Using GPAW with PBE+D3(BJ), we calculated the effective electron masses of 6 crystals that contain chlorine, and the results are collected in the table. All crystal structures had been relaxed with PBE before these calculations. Only the formula is needed for the mean atomic mass, so it is not a result of the calculations.

```
crystal    structure  electron mass (mₑ)  mean atomic mass (u)
CsClO4         F-43m                0.57                    39
Cu3TeS3Cl        R3m                0.36                    56
Cu2ICl        Pmc2_1                0.16                    72
Cs2PbCl6       Fm-3m                0.62                    76
Au2BrCl       I4_1md                0.78                   127
CsRbCl2O6        R3m                1.57                    39
```

Sorted by effective electron mass, the crystals fall in no recognizable order of mean atomic mass.